The table lists the band gaps of 9 crystals of space group C2/c that contain tellurium, calculated with LAK in VASP. Prior to these calculations, the crystal structures were relaxed with PBEsol. The mean atomic mass is not a calculated result but follows directly from the chemical formula.

| crystal | band gap (eV) | mean atomic mass (u) |
|---|---|---|
| Pb2TeSe5 | 0.48 | 117.1 |
| Pb2TeS5 | 0.78 | 87.8 |
| NaNiTe2 | 0.00 | 84.2 |
| Pb2TeO5 | 2.82 | 77.7 |
| Ba2TeO5 | 3.33 | 60.3 |
| Sn2TeO5 | 1.67 | 55.6 |
| Zn2Te3O8 | 3.79 | 49.4 |
| Sr2TeO5 | 3.39 | 47.9 |
| Ca2TeO5 | 3.40 | 36.0 |

In general, the mean atomic mass is lower where the band gap is larger. An exception is Pb2TeSe5: its band gap is larger than that of NaNiTe2 (0.48 eV against 0.00 eV), yet its mean atomic mass is higher (117.1 u against 84.2 u).